Results for films with (100) faces: ionisation energy and band gap

The table lists ionisation energy and band gap for 7 films with (100) faces, all calculated with PBEsol in Quantum ESPRESSO 7.5.

\begin{tabular}{lrrrr}
\hline
crystal & crystal structure & film & ionisation energy (eV) & band gap (eV) \\
\hline
Ag2S(100) & Cmcm & 4.6 Å & 5.6 & 2.05 \\
MgZnO2(100) & Pmn2\_1 & 6.5 Å & 5.8 & 2.25 \\
Ga5P4N(100) & Imm2 & 7.4 Å & 5.5 & 1.44 \\
Mg2Sn3O8(100) & C2/m & 14.8 Å & 6.4 & 2.48 \\
In5As2P3(100) & I-4m2 & 6.3 Å & 5.0 & 0.41 \\
SiO2(100) & Pna2\_1 & 5.1 Å & 8.4 & 5.65 \\
MgGeN2(100) & Pna2\_1 & 13.7 Å & 4.9 & 1.44 \\
\hline
\end{tabular}

In most pairs of crystals, the one with the higher ionisation energy also had the larger band gap. The comparison of In5As2P3(100) with MgGeN2(100) ran the other way. With 5.0 eV against 4.9 eV, In5As2P3(100) had the higher ionisation energy, yet its band gap of 0.41 eV was smaller than the 1.44 eV of MgGeN2(100).